## Calculated surface energy and minimum direct gap of films that contain oxygen

Below are the surface energy and minimum direct gap of 14 films that contain oxygen. The values come from r2SCAN+D3(BJ)-ATM calculations done in the unnamed code, not from measurement.

| crystal | crystal structure | film | surface energy (J/m²) | minimum direct gap (eV) |
|---|---|---|---|---|
| Bi2SeO6(110) | Ccce | 8.0 Å | 0.4 | 3.1 |
| SrTa2O6(11-20) | P-31m | 7.9 Å | 1.2 | 4.7 |
| NbGaO4(001) | P2/c | 4.9 Å | 1.4 | 3.1 |
| K2O(110) | antifluorite | 11.2 Å | 0.5 | 1.5 |
| Al2SiGeO7(010) | Cm | 7.8 Å | 1.9 | 3.7 |
| TaAlO4(001) | C2/m | 12.3 Å | 1.1 | 4.5 |
| GaCuO2(10-10) | P6_3/mmc | 12.7 Å | 1.1 | 1.5 |
| TaNO(010) | P2_1/c | 5.1 Å | 3.5 | 1.0 |
| ZnAlNO(100) | Pca2_1 | 8.2 Å | 1.9 | 2.3 |
| CuScO2(11-20) | R-3m | 4.8 Å | 1.5 | 2.4 |
| Mg3Cd2O5(010) | Immm | 8.9 Å | 1.0 | 2.3 |
| Mg4Zn3O7(001) | C2/m | 13.4 Å | 1.7 | 2.9 |
| BiVO4(101) | I4_1/a | 9.3 Å | 0.5 | 2.9 |
| NbVO5(010) | Cm | 5.5 Å | 0.7 | 2.3 |

Sorting by the surface energy does not put the minimum direct gap in any recognisable order here. For the 3 entries that contain aluminium, the minimum direct gap averages 3.5 eV. The remaining entries average 2.5 eV. At the top of the range in minimum direct gap sits SrTa2O6(11-20) with 4.7 eV, and at the bottom TaNO(010) with 1.0 eV.